Minimum optical phonon frequency, elastic constant C13, transverse speed of sound and elastic constant C12 for a set of crystals of space group P4/nmm

Below are minimum optical phonon frequency, elastic constant C13, transverse speed of sound and elastic constant C12 of 17 crystals of space group P4/nmm. They come from MACE-MPA-0 calculations run in MACE.

<table>
<tr><th>crystal</th><th>min. optical phonon at Γ (cm⁻¹)</th><th>C13 (GPa)</th><th>transverse speed of sound (km/s)</th><th>C12 (GPa)</th></tr>
<tr><td>CdCoAs</td><td>68</td><td>70</td><td>1.121</td><td>69.7</td></tr>
<tr><td>NaCdSi</td><td>83</td><td>27</td><td>1.951</td><td>13.1</td></tr>
<tr><td>PaSb2</td><td>54</td><td>43</td><td>1.999</td><td>85.7</td></tr>
<tr><td>HfTaN</td><td>56</td><td>148</td><td>2.091</td><td>178.8</td></tr>
<tr><td>NaGaSi</td><td>81</td><td>20</td><td>2.322</td><td>15.9</td></tr>
<tr><td>HfNiGe</td><td>78</td><td>125</td><td>2.517</td><td>88.5</td></tr>
<tr><td>ZrSnTe</td><td>78</td><td>48</td><td>2.525</td><td>79.0</td></tr>
<tr><td>ZrPtGe2</td><td>55</td><td>95</td><td>2.704</td><td>123.6</td></tr>
<tr><td>KLaZrO4</td><td>36</td><td>70</td><td>2.961</td><td>33.4</td></tr>
<tr><td>ZrNiGe2</td><td>94</td><td>90</td><td>3.093</td><td>85.2</td></tr>
<tr><td>TaCrN</td><td>75</td><td>168</td><td>3.162</td><td>231.4</td></tr>
<tr><td>CrMoN</td><td>98</td><td>170</td><td>3.293</td><td>279.3</td></tr>
<tr><td>WO3</td><td>-55</td><td>84</td><td>3.772</td><td>199.3</td></tr>
<tr><td>TiWSi4</td><td>87</td><td>94</td><td>4.244</td><td>154.4</td></tr>
<tr><td>TiVN</td><td>162</td><td>124</td><td>4.576</td><td>126.8</td></tr>
<tr><td>HfTiC2</td><td>126</td><td>101</td><td>4.594</td><td>132.8</td></tr>
<tr><td>TiVC</td><td>191</td><td>130</td><td>5.130</td><td>184.8</td></tr>
</table>

As a tendency, a higher elastic constant C13 goes with a higher elastic constant C12. One exception involves HfNiGe and WO3. Of the two, HfNiGe has the higher elastic constant C13, 125 GPa to 84 GPa. Its elastic constant C12, at 88.5 GPa, is lower than the 199.3 GPa of WO3. Some entries in the phonon table are negative. These are imaginary frequencies, listed with a minus sign. They show that the structure is unstable as given.